Calculated values of band gaps follow for 16 crystals of space group I-4 that contain phosphorus. Method: PBE. Program: GPAW. Crystal structures were relaxed with PBEsol before these calculations. The column of mean atomic mass needs no calculation, only the formula.

| crystal | mean atomic mass (u) | band gap (eV) |
|---|---|---|
| NbPS4 | 42.02 | 0.0 |
| TlAgSn2P4 | 84.20 | 0.0 |
| TlCuSn2P4 | 78.66 | 0.0 |
| In5SbP4 | 81.98 | 0.4 |
| Ga4As2PN | 59.21 | 0.5 |
| Ga4SbAsP2 | 67.19 | 0.8 |
| Ga4InAsP4 | 59.25 | 1.4 |
| Ga5SbP4 | 59.43 | 1.4 |
| Al5SbP4 | 38.06 | 1.4 |
| Al4GaAs4P | 50.83 | 1.5 |
| Al5As4P | 46.56 | 1.5 |
| Al4GaAsP4 | 37.65 | 1.6 |
| Al4GaP5 | 33.25 | 1.6 |
| ZnAgPS4 | 47.49 | 2.4 |
| AlPO4 | 20.33 | 6.0 |
| BPO4 | 17.63 | 7.5 |

Crystals with a higher mean atomic mass mostly have a smaller band gap. Ga5SbP4 goes against this. Its mean atomic mass is higher than that of NbPS4 (59.43 u against 42.02 u), yet its band gap is larger (1.4 eV against 0.0 eV).

The band gaps here come from PBE, which usually gives smaller values than measurement.